# Maximum atomic spin moment, volume per atom and band gap of crystals that contain oxygen

For this exercise we take 16 crystals that contain oxygen and tabulate their maximum atomic spin moment, volume per atom and band gap, values that were calculated with r2SCAN+rVV10 using the unnamed plane-wave code.

| crystal | max. spin moment of an atom (μB) | volume per atom (Å³) | band gap (eV) |
|---|---|---|---|
| ScFe2BiO6 (R3) | 3.881 | 11.661 | 0.9 |
| NiO2 (rutile) | 0.364 | 8.621 | 0.0 |
| VSnO4 (Cmmm) | 0.879 | 10.853 | 0.6 |
| SrMnTeO6 (P312) | 2.629 | 13.290 | 2.3 |
| NaMnPO4 (Pnma) | 4.172 | 11.672 | 2.9 |
| CrH2O2 (Cmc2_1) | 3.030 | 8.928 | 1.2 |
| MnFeC2O6 (R-3) | 4.253 | 9.787 | 0.0 |
| Ca3MnO4 (P4/mmm) | 4.244 | 12.940 | 1.5 |
| MgVO3 (Cmcm) | 0.788 | 13.775 | 1.8 |
| Ba2HfMnO6 (P4/mmm) | 2.514 | 13.048 | 0.3 |
| Hf2VWO8 (Cmmm) | 1.897 | 11.783 | 0.0 |
| Zr2VWO8 (Cmmm) | 1.910 | 11.952 | 0.0 |
| ZrVO4 (Pc) | 0.840 | 10.638 | 0.4 |
| TiNi4SiO8 (F-43m) | 1.631 | 9.718 | 2.3 |
| La2MgMnO6 (R-3) | 2.585 | 11.525 | 2.9 |
| Ti2VWO8 (Cmmm) | 1.674 | 10.586 | 0.0 |

In this set of crystals, knowing the maximum atomic spin moment tells us little about the band gap. Taking the 6 crystals that contain manganese as one group, we find a mean maximum atomic spin moment of 3.399 μB, and for all other crystals 1.689 μB.